### Young's modulus, mean nearest-neighbour distance, longitudinal speed of sound and transverse speed of sound of crystals of four elements

Each row gives Young's modulus, mean nearest-neighbour distance, longitudinal speed of sound and transverse speed of sound for one of 6 crystals of four elements. The numbers were calculated with PBEsol, using VASP 6.6.1.

```json
[
  {"crystal": "GaInSbP (P4mm)", "Young's modulus (GPa)": 37.01, "mean nearest-neighbour distance (Å)": 2.592, "longitudinal speed of sound (km/s)": 3.4, "transverse speed of sound (km/s)": 1.510},
  {"crystal": "Cs2YAgCl6 (P4/mmm)", "Young's modulus (GPa)": 27.12, "mean nearest-neighbour distance (Å)": 2.767, "longitudinal speed of sound (km/s)": 3.1, "transverse speed of sound (km/s)": 1.697},
  {"crystal": "Al3GaIn2N6 (P3m1)", "Young's modulus (GPa)": 216.39, "mean nearest-neighbour distance (Å)": 1.936, "longitudinal speed of sound (km/s)": 7.3, "transverse speed of sound (km/s)": 3.996},
  {"crystal": "Sr2MnFeO6 (P4/mmm)", "Young's modulus (GPa)": 264.36, "mean nearest-neighbour distance (Å)": 2.052, "longitudinal speed of sound (km/s)": 7.3, "transverse speed of sound (km/s)": 4.289},
  {"crystal": "SiGeSn2O8 (Immm)", "Young's modulus (GPa)": 292.03, "mean nearest-neighbour distance (Å)": 1.863, "longitudinal speed of sound (km/s)": 7.8, "transverse speed of sound (km/s)": 4.289},
  {"crystal": "LaYAl2O6 (P4/mmm)", "Young's modulus (GPa)": 348.30, "mean nearest-neighbour distance (Å)": 2.014, "longitudinal speed of sound (km/s)": 8.1, "transverse speed of sound (km/s)": 4.837}
]
```

Where the longitudinal speed of sound is higher, the mean nearest-neighbour distance is usually smaller. LaYAl2O6 breaks the pattern when set beside Al3GaIn2N6. Its longitudinal speed of sound is higher (8.1 km/s against 7.3 km/s). Its mean nearest-neighbour distance, however, is larger (2.014 Å against 1.936 Å). The mean nearest-neighbour distance ranges from 1.863 Å for SiGeSn2O8 to 2.767 Å for Cs2YAgCl6.